### Computed band gaps for a set of crystals of space group P31m

This entry collects band gaps for 10 crystals of space group P31m. The values come from HSEsol calculations carried out in VASP. Before these calculations, the structures had been relaxed using PBEsol. The mean atomic mass is not a calculated result but follows directly from the formula.

| crystal | mean atomic mass (u) | band gap (eV) |
|---|---|---|
| In6SbAs5 | 98.77 | 0.27 |
| Si9GeSn2 | 46.90 | 0.64 |
| Al6SeC3S2 | 28.42 | 2.47 |
| MgZn3Cd2O6 | 45.10 | 2.15 |
| Zn6Te3SeS2 | 76.51 | 1.25 |
| YSc3Ga3In2Sb9 | 97.69 | 0.00 |
| Hg6Te3SeS2 | 144.12 | 0.00 |
| Cd3Hg3TeSe2S3 | 110.06 | 0.49 |
| Cd3Hg3Te2SeS3 | 114.11 | 0.22 |
| Si9Ge2Sn | 43.06 | 0.78 |

Splitting the table, the 3 crystals that contain mercury give a mean band gap of 0.24 eV, while the others give 1.08 eV. Crystals with a higher mean atomic mass generally have a smaller band gap, though not without exception. Compare Cd3Hg3TeSe2S3 and YSc3Ga3In2Sb9: the mean atomic mass is higher for Cd3Hg3TeSe2S3 (110.06 u as opposed to 97.69 u), yet the band gap of Cd3Hg3TeSe2S3 is larger, at 0.49 eV against 0.00 eV.